The table lists the lattice parameter b and electronic permittivity of 17 crystals of space group P1 that contain oxygen, calculated with PBEsol in VASP. It is not clear from calculations of this kind whether all of these crystals can be made. Some are known only on paper.

| crystal | b (Å) | electronic relative permittivity |
|---|---|---|
| Ta2SbAsO8 | 5.53 | 5.8 |
| BPS3O | 5.17 | 5.6 |
| ZrHf2TiO8 | 5.10 | 5.6 |
| Ti3GeN4O2 | 5.79 | 5.5 |
| YScTa2O8 | 5.12 | 5.1 |
| ZrHf2SnO8 | 5.12 | 4.9 |
| Ti2SiGeN4O2 | 5.66 | 4.9 |
| TiGe3N4O2 | 5.61 | 4.5 |
| TiSiGe2N4O2 | 5.53 | 4.4 |
| TiSi2GeN4O2 | 5.43 | 4.3 |
| SiGe3N4O2 | 5.43 | 3.9 |
| ScInSiGeO7 | 5.44 | 3.7 |
| YScSiGeO7 | 5.48 | 3.6 |
| BPSO3 | 4.56 | 3.4 |
| SiGeSnO6 | 5.18 | 3.1 |
| TiSiGeSnO8 | 5.43 | 2.8 |
| ZrHfSiO6 | 5.70 | 2.7 |

Of all entries, Ta2SbAsO8 has the highest electronic permittivity, 5.8, and ZrHfSiO6 the lowest, 2.7. The data give no sign of a clear connection between lattice parameter b and electronic permittivity.